### Calculated band gaps of crystals that contain oxygen

Using VASP 6.6.1, the band gaps were calculated at the PBE0 level for 12 crystals that contain oxygen, and the values are summarised in the following table. The crystal structures used in these calculations had previously been relaxed with PBE. The column for mean atomic mass requires no calculation, since it is fixed by the formula of each crystal.

```
crystal      structure  mean atomic mass (u)  band gap (eV)
Ba3CdP2O        P4/mmm                    86          1.957
Sr3Ti2PbO9      P4/mmm                    47          2.549
Ba2TiPbO6        Fm-3m                    63          3.330
BaCa3Ti4O12      Im-3m                    32          4.016
BaO          rock salt                    77          4.154
LaAl2BiO6        I-42m                    50          4.365
LiNbMnO4        P4_322                    31          4.425
TiSnO4           I-4m2                    38          4.612
Sr2TiSnO6         I4/m                    44          5.218
MgGeO3             R-3                    29          6.142
La2ScAlO6          R-3                    45          6.907
SiO2            C222_1                    20          8.072
```

Values of the band gap range from 1.957 eV for Ba3CdP2O to 8.072 eV for SiO2. Crystals with a higher mean atomic mass generally have a smaller band gap. La2ScAlO6 and LiNbMnO4 depart from this pattern: with 45 u against 31 u, La2ScAlO6 has the higher mean atomic mass, yet its band gap of 6.907 eV is larger than the 4.425 eV found for LiNbMnO4. Crystals that contain barium, of which there are 4, show a mean band gap of 3.364 eV, against 5.286 eV for the rest of the table.